# Crystals that contain phosphorus: minimum direct gap, density, formation energy and volume per atom

The table lists the minimum direct gap, density, formation energy and volume per atom of 9 crystals that contain phosphorus. All values were calculated with PBE in SIESTA 5.4.2.

```
crystal        structure  minimum direct gap (eV)  density (g/cm³)  formation energy (eV/atom)  volume per atom (Å³)
Sc3BePS4           P-43m                     1.32            2.830                     −1.4505                19.757
Sr3P4               Fdd2                     1.02            3.453                     −1.0675                26.569
Mg3P2              P-3m1                     1.69            2.244                     −0.6532                19.961
Al5InAs3P3            Cm                     1.40            3.369                     −0.4953                23.305
Al2InAs2P           Imm2                     1.35            3.911                     −0.4463                24.740
AlGa3As2P2            Cm                     0.89            4.113                     −0.4203                22.606
AlGa4InP6             Cm                     1.26            3.801                     −0.4059                22.084
Al2GaIn3As3P3         Cm                     0.86            4.301                     −0.3587                25.284
Al5Sb4P              R3m                     0.25            3.794                     −0.2249                28.573
```

No crystal in the table exceeds the formation energy of Al5Sb4P, which is −0.2249 eV/atom. None falls below that of Sc3BePS4, which is −1.4505 eV/atom. Crystals with a higher formation energy mostly have a higher density as well.

An exception appears with Al5Sb4P and AlGa3As2P2. With −0.2249 eV/atom, Al5Sb4P has the higher formation energy, while AlGa3As2P2 has −0.4203 eV/atom. The density of Al5Sb4P, 3.794 g/cm³, is lower than the 4.113 g/cm³ of AlGa3As2P2. The mean formation energy is −0.3919 eV/atom for the 6 crystals that contain aluminium. For the rest it is −1.0571 eV/atom.

The results do not establish that all of these crystals can be made. Several may exist only on paper.